### Mean nearest-neighbour distance, maximum atomic spin moment and density of crystals that contain cobalt

Calculated values of the mean nearest-neighbour distance, maximum atomic spin moment and density follow for 10 crystals that contain cobalt. The method is PBEsol, and the program is VASP 6.6.1.

```
crystal            mean nearest-neighbour distance (Å)  max. spin moment of an atom (μB)  density (g/cm³)
Ti3Co3SiGe2 (P-6)                                 2.40                              0.00            6.982
LiCo3O6 (C2/m)                                    1.89                              0.55            4.797
AlCo2Cu (P4/mmm)                                  2.43                              0.62            7.822
Co5Ir3 (Cmm2)                                     2.47                              1.35           15.278
CoCl3 (ReO3 type)                                 2.28                              1.76            2.913
CoPt (NiAs type)                                  2.61                              1.88           16.130
MgCoHg2O4 (Cm)                                    2.02                              2.41            8.133
MgCd2CoO4 (R3m)                                   2.00                              2.54            5.622
FeCoPtMo (P4/mmm)                                 2.60                              2.60           13.015
CrCoTe2 (P-3m1)                                   2.67                              3.19            7.945
```

The mean nearest-neighbour distance ranges from 1.89 Å for LiCo3O6 to 2.67 Å for CrCoTe2. In most cases, a crystal whose mean nearest-neighbour distance is larger also has a higher density. CrCoTe2 and Co5Ir3 run against this tendency. CrCoTe2 has the larger mean nearest-neighbour distance, 2.67 Å against 2.47 Å, but its density, 7.945 g/cm³, is lower than the 15.278 g/cm³ of Co5Ir3.